The following 15 aluminium vacancies are listed with their maximum atomic spin moment and maximum gap near the Fermi level, as calculated in GPAW with HSE06@PBE. The crystal structures were relaxed beforehand with r2SCAN.

| crystal | crystal structure | defect | max. spin moment of an atom (μB) | max. gap near the Fermi level (eV) |
|---|---|---|---|---|
| AlF3 | ReO3 type | Al vacancy, cell of 31 atoms | 0.332 | 8.64 |
| Cs3AlF6 | Fm-3m | Al vacancy, cell of 39 atoms | 0.302 | 5.96 |
| K2NaAlF6 | Fm-3m | Al vacancy, cell of 39 atoms | 0.373 | 5.44 |
| BaAlBO3F2 | P-62c | Al vacancy, cell of 47 atoms | 0.424 | 5.29 |
| Al2SiO5 | Pnma | Al vacancy (4-fold site), cell of 31 atoms | 0.482 | 4.25 |
| Al2O3 | C2/m | Al vacancy (4-fold site), cell of 29 atoms | 0.468 | 4.14 |
| MgAl2H8 | – | Al vacancy, sheet, cell of 43 atoms | 0.258 | 2.84 |
| AlCl3 | – | Al vacancy, sheet, cell of 31 atoms | 0.229 | 2.53 |
| Al2GaN3 | Cm | Al vacancy (site 4 of 4), cell of 35 atoms | 0.247 | 2.32 |
| AlBN2 | R3m | Al vacancy, cell of 27 atoms | 0.304 | 2.25 |
| AlN | zinc blende | Al vacancy, cell of 53 atoms | 0.225 | 1.95 |
| Al2GaInN4 | Pm | Al vacancy (site 2 of 2), cell of 31 atoms | 0.228 | 1.39 |
| Al2CdSe4 | I-4 | Al vacancy (site 1 of 2), cell of 34 atoms | 0.202 | 1.29 |
| Al3Ga2InN6 | Cm | Al vacancy (site 3 of 3), cell of 35 atoms | 0.252 | 1.22 |
| AlGaS3 | Cm | Al vacancy (4-fold site), cell of 29 atoms | 0.292 | 1.06 |

In most cases, the larger the maximum gap near the Fermi level, the larger the maximum atomic spin moment. One exception: the Al vacancy in AlF3, with maximum gap near the Fermi level 8.64 eV, has a maximum atomic spin moment of 0.332 μB, while the Al vacancy in Al2SiO5, with maximum gap near the Fermi level 4.25 eV, has 0.482 μB. So the Al vacancy in AlF3 has the larger maximum gap near the Fermi level but its maximum atomic spin moment is smaller. Of the crystals listed, the Al vacancy in AlF3 has the largest maximum gap near the Fermi level and the Al vacancy in AlGaS3 the smallest. Mean maximum gap near the Fermi level: 6.33 eV for the 4 crystals that contain fluorine, 2.29 eV for the rest.